**Table of mean nearest-neighbour distance, band gap and net spin moment per atom for crystals of four elements**

Listed below are the mean nearest-neighbour distance, band gap and net spin moment per atom of 8 crystals of four elements. The numbers come from calculations with r2SCAN as the method and VASP as the code.

| crystal | mean nearest-neighbour distance (Å) | band gap (eV) | net moment per atom (μB) |
|---|---|---|---|
| La2TiNiO6 (Fm-3m) | 2.096 | 2.04 | 0.20 |
| ZnCuSn4O10 (Amm2) | 2.000 | 1.02 | 0.06 |
| Sr2YFeO6 (Fm-3m) | 2.080 | 0.72 | 0.30 |
| TiV2WO8 (P2) | 1.893 | 0.24 | 0.33 |
| IrRu2MoO8 (Pm) | 1.943 | 0.00 | 0.09 |
| MnCrCo2Ge2 (P-3m1) | 2.451 | 0.00 | 1.29 |
| TiCrCN (Cm) | 2.096 | 0.00 | 0.00 |
| Ti2TaNbO8 (Pmmm) | 1.997 | 0.00 | 0.14 |

For this set of crystals, knowing the net spin moment per atom says little about the band gap.

Not all of the crystals here are known to be makeable. Some exist only on paper, and the calculations do not settle the question.